Calculated surface energy, work function, net spin moment per atom and mean nearest-neighbour distance of films with (110) faces

Using VASP with PBEsol, we computed the surface energy, work function, net spin moment per atom and mean nearest-neighbour distance of 9 films with (110) faces, and the table reports the results.

```
crystal       crystal structure   film  surface energy (J/m²)  work function (eV)  net moment per atom (μB)  mean nearest-neighbour distance (Å)
FeCo(110)             CsCl type  4.0 Å                    2.6                4.88                       2.2                               2.3334
Co3Ni(110)               P4/mmm  3.4 Å                    2.8                4.82                       1.5                               2.3346
Fe2RuPb(110)            Heusler  4.3 Å                    0.9                4.35                       1.5                               2.5241
FeNi2Pt(110)               Pmmm  6.3 Å                    2.1                5.25                       1.2                               2.4837
MnCo2Ge(110)            Heusler  6.0 Å                    2.2                4.74                       1.1                               2.3851
FeCoB(110)                 Fmmm  7.1 Å                    3.0                4.56                       1.0                               2.0237
AlCo2Rh(110)               Pmmm  8.4 Å                    1.9                4.91                       0.8                               2.4890
Ni3Pd(110)                 Pmmm  6.2 Å                    2.0                5.18                       0.6                               2.4404
Al2CoIr(110)             P4/mmm  8.3 Å                    2.3                5.05                       0.0                               2.4591
```

Among these crystals, Fe2RuPb(110) has the largest mean nearest-neighbour distance, 2.5241 Å, and FeCoB(110) the smallest, 2.0237 Å. In general, the surface energy is lower where the mean nearest-neighbour distance is larger, with some exceptions. Compared with FeCo(110), Co3Ni(110) has a larger mean nearest-neighbour distance (2.3346 Å versus 2.3334 Å) but a surface energy that is higher (2.8 J/m² versus 2.6 J/m²), contrary to the general tendency.